Shear modulus, transverse speed of sound and Poisson's ratio for a set of crystals that contain gallium

This table contains calculated values of shear modulus, transverse speed of sound and Poisson's ratio for 14 crystals that contain gallium. All calculations were done in UPET using PET-OMat-S.

```
crystal        structure  shear modulus (GPa)  transverse speed of sound (km/s)  Poisson's ratio
LuScGaAu           F-43m                   28                             1.699           0.3504
Al3GaSbAs3           R3m                   36                             2.970           0.2469
GaIn3S6               R3                   22                             2.208           0.3581
AlGaAsN       I2_12_12_1                   62                             3.629           0.2453
Al5GaAsP5           Pmm2                   46                             4.035           0.2550
Sc2Ga3InN6            R3                   62                             3.493           0.3059
Ta3Ga              Pm-3n                   45                             1.759           0.3822
AlGaIn4As3P3          Cm                   31                             2.579           0.2711
Ga5InP6             Pmm2                   44                             3.268           0.2455
YGa5N6                Cm                   71                             3.536           0.2933
Al5GaSb3As3         P3m1                   32                             2.797           0.2561
Al2Ga2SbAs2P          P2                   37                             2.972           0.2465
AlGa4Sb5             I-4                   30                             2.440           0.2349
Sc4GaPt3            R-3m                   30                             1.781           0.3844
```

Crystals with a higher shear modulus mostly also have a higher transverse speed of sound. The trend is broken by Ta3Ga and AlGaIn4As3P3. With 45 GPa, Ta3Ga has a higher shear modulus than AlGaIn4As3P3 with 31 GPa, but the transverse speed of sound of Ta3Ga (1.759 km/s) is lower than that of AlGaIn4As3P3 (2.579 km/s).

YGa5N6 and Al5GaAsP5 also deviate from the trend: YGa5N6 has the higher shear modulus (71 GPa against 46 GPa), but its transverse speed of sound is lower (3.536 km/s against 4.035 km/s). YGa5N6 has the highest shear modulus (71 GPa) and GaIn3S6 the lowest (22 GPa).